# Table of crystals of space group P-43m with band gaps

Below are 8 crystals of space group P-43m. Their band gaps were calculated with r2SCAN+D3(BJ). The program was VASP 6.6.1. These calculations start from structures relaxed with PBEsol. Unlike the other values, the mean atomic mass is fixed by the formula.

| crystal | band gap (eV) | mean atomic mass (u) |
|---|---|---|
| Ga3AlN4 | 2.8 | 36.52 |
| Mg3ZnTe4 | 2.4 | 81.09 |
| Ga3InN4 | 1.4 | 47.50 |
| GaAl3As4 | 1.5 | 56.29 |
| Zn3HgS4 | 1.8 | 65.62 |
| Al3GaBi4 | 0.0 | 123.32 |
| ZnHg3S4 | 0.4 | 99.42 |
| InB3N4 | 3.9 | 25.41 |

- No crystal in the table has a band gap above that of InB3N4, which is 3.9 eV. No crystal has one below that of Al3GaBi4, which is 0.0 eV.
- Compare the mean atomic mass with the band gap. Where the mean atomic mass is higher, the band gap tends to be smaller.
- The tendency does not hold for Mg3ZnTe4 and Ga3InN4. The mean atomic mass of Mg3ZnTe4 is 81.09 u, that of Ga3InN4 is 47.50 u. The band gap of Mg3ZnTe4 is 2.4 eV, that of Ga3InN4 is 1.4 eV, so it is larger for Mg3ZnTe4.
- Split the table into two groups. The 3 crystals that contain nitrogen have a mean band gap of 2.7 eV. The rest have a mean of 1.2 eV.